## Band gap and effective electron mass for crystals that contain arsenic

Calculated values of band gap and effective electron mass for 6 crystals that contain arsenic follow. Method: mBJ. Program: VASP. Before these calculations, each structure was relaxed with PBE+D3(BJ). The mean atomic mass requires no calculation beyond the formula.

```json
[
  {"crystal": "AlGa3B4As4N4 (P-6m2)", "mean atomic mass (u)": 39.69, "band gap (eV)": 0.3, "electron mass (mₑ)": 0.13},
  {"crystal": "Al4B4AsP3N4 (P-6m2)", "mean atomic mass (u)": 23.44, "band gap (eV)": 0.5, "electron mass (mₑ)": 0.16},
  {"crystal": "As2SeSI2 (Pmn2_1)", "mean atomic mass (u)": 85.78, "band gap (eV)": 1.5, "electron mass (mₑ)": 0.29},
  {"crystal": "SbAsSeSI2 (Pm)", "mean atomic mass (u)": 93.59, "band gap (eV)": 1.6, "electron mass (mₑ)": 0.35},
  {"crystal": "SbAsSeSI2 (P2_1)", "mean atomic mass (u)": 93.59, "band gap (eV)": 1.7, "electron mass (mₑ)": 0.37},
  {"crystal": "MoGeAs2F4 (Amm2)", "mean atomic mass (u)": 49.30, "band gap (eV)": 1.0, "electron mass (mₑ)": 1.08}
]
```

Where the effective electron mass is larger, the band gap is usually larger too. MoGeAs2F4 runs against this: its effective electron mass is larger than that of SbAsSeSI2 (Pm) (1.08 mₑ against 0.35 mₑ), yet its band gap is smaller (1.0 eV against 1.6 eV).